For 13 point defects in crystals that contain nitrogen the table gives change in volume per atom, density of states near the Fermi level and distance to the site's neighbours. The numbers were calculated with PBE, run in VASP 6.6.1.

```
crystal    crystal structure                                            defect  change in volume (%)  DOS within 0.4 eV of the Fermi level (states/eV per atom)  mean distance to neighbours (Å)
Ta2NbN3                P-62c                                           8.33% V                 -0.92                                                       0.14                            2.146
In2AsN                  P3m1                                          5.56% Cd                 -0.73                                                       0.20                            2.194
Ti2CN                 P4/mmm                                             25% O                  0.39                                                       0.34                            2.197
HfWN2                  P-6m2                                          11.1% Nb                  0.26                                                       0.15                            2.197
HfTi2CN2                P3m1    25% Nb, +1% biaxial strain in the (0001) plane                  1.11                                                       0.35                            2.225
ZrN                   I4/mmm    12.5% C, −3% biaxial strain in the (001) plane                  0.47                                                       0.30                            2.250
Sc3InN                P4/mmm  16.7% O, −0.5% biaxial strain in the (001) plane                 -0.07                                                       0.49                            2.255
TaNbCN                  Pmm2                                             25% O                  0.18                                                       0.45                            2.288
Hf2TiNbN4             Pmn2_1                                            25% Na                  0.00                                                       0.28                            2.318
Hf2CN                 P4/mmm                         O-doped, cell of 32 atoms                  0.13                                                       0.23                            2.368
HfTi4N5                 C2/m                         P-doped, cell of 30 atoms                  4.16                                                       0.41                            2.374
Hf3CN2                 P-3m1                         P-doped, cell of 24 atoms                  3.60                                                       0.29                            2.438
AlGaAsN                 P3m1                        Se-doped, cell of 36 atoms                  0.71                                                       0.11                            2.467
```

Sc3InN with 16.7% O has the highest density of states near the Fermi level in the table, 0.49 states/eV per atom, while Se-doped AlGaAsN has the lowest, 0.11 states/eV per atom. In this table, density of states near the Fermi level and change in volume per atom show no clear relation.